### Table of point defects in crystals that contain selenium with maximum shift of a host atom and outward shift of the neighbours

12 point defects in crystals that contain selenium, each with its maximum shift of a host atom and outward shift of the neighbours. The numbers come from my PBE+D3(BJ) calculations in VASP 6.6.1.

| crystal | crystal structure | defect | max. shift of a host atom (Å) | mean outward shift of neighbours (Å) |
|---|---|---|---|---|
| WMoSe4 | P-3m1 | Se-on-W antisite, cell of 36 atoms | 0.176 | 0.12 |
| MoSe2 | P6_3/mmc | Se-on-Mo antisite, cell of 24 atoms | 0.166 | 0.10 |
| YNbSe4 | P-6m2 | Nb vacancy, cell of 23 atoms | 0.108 | 0.09 |
| WMoSe3S | P3m1 | S-on-Mo antisite, cell of 24 atoms | 0.124 | 0.08 |
| Ga3InSe2S2 | P3m1 | Ga-on-Se antisite (site 1 of 2), cell of 32 atoms | 0.127 | 0.08 |
| ZrHf3Te2Se6 | Pm | Se vacancy (site 2 of 6), cell of 23 atoms | 0.117 | 0.06 |
| Sb4SeS5 | Cm | Se-on-Sb antisite (site 2 of 4), cell of 30 atoms | 0.321 | 0.03 |
| Mo4Se3S5 | Cm | Mo vacancy (site 1 of 4), cell of 23 atoms | 0.489 | 0.03 |
| MoSeS | Cm | S vacancy (site 1 of 3), cell of 26 atoms | 0.069 | -0.01 |
| WSeS | P-6m2 | W vacancy (next to 3 S and 3 Se), cell of 35 atoms | 0.145 | -0.01 |
| W3MoSe2S6 | P3m1 | W vacancy (site 2 of 3), cell of 35 atoms | 0.126 | -0.03 |
| SiSe2 | Ibam | Si vacancy, cell of 35 atoms | 0.746 | -0.40 |

Sorting by maximum shift of a host atom gives no clear order in the outward shift of the neighbours. The outward shift of the neighbours is largest for the Se-on-W antisite in WMoSe4, with 0.12 Å, and smallest for the Si vacancy in SiSe2, with -0.40 Å.